### Calculated values: transverse speed of sound, minimum optical phonon frequency and Poisson's ratio of crystals of four elements

The table lists the transverse speed of sound, minimum optical phonon frequency and Poisson's ratio of 7 crystals of four elements, calculated with PBE in CP2K 2026.2.

| crystal | transverse speed of sound (km/s) | min. optical phonon at Γ (cm⁻¹) | Poisson's ratio |
|---|---|---|---|
| LiRePb2O6 (Fm-3m) | 2.0 | -138.65 | 0.33 |
| Ba2HfTiS6 (Fm-3m) | 2.2 | -85.62 | 0.36 |
| CsPbI2Cl (Pmmm) | 0.9 | -33.92 | 0.38 |
| GaInCu2O4 (P-3m1) | 2.6 | 24.91 | 0.36 |
| MnZnSO (P3m1) | 2.6 | 74.23 | 0.36 |
| Zn2GePbO6 (R3) | 2.9 | 101.42 | 0.31 |
| GaB2PN2 (P3m1) | 5.3 | 212.70 | 0.25 |

The minimum optical phonon frequency is highest for GaB2PN2, with 212.70 cm⁻¹, and lowest for LiRePb2O6, with -138.65 cm⁻¹. Crystals with a higher transverse speed of sound generally have a higher minimum optical phonon frequency as well. One departure from the trend concerns LiRePb2O6 and CsPbI2Cl. The transverse speed of sound is 2.0 km/s for LiRePb2O6 and 0.9 km/s for CsPbI2Cl, while the minimum optical phonon frequency is -138.65 cm⁻¹ and -33.92 cm⁻¹ respectively, so the minimum optical phonon frequency of LiRePb2O6 is lower. Imaginary phonon frequencies are listed as negative values in the table. Their presence shows that the structure is not stable in this form. Calculations of this kind do not establish whether all of these crystals can be synthesized, and some of them exist only as theoretical structures.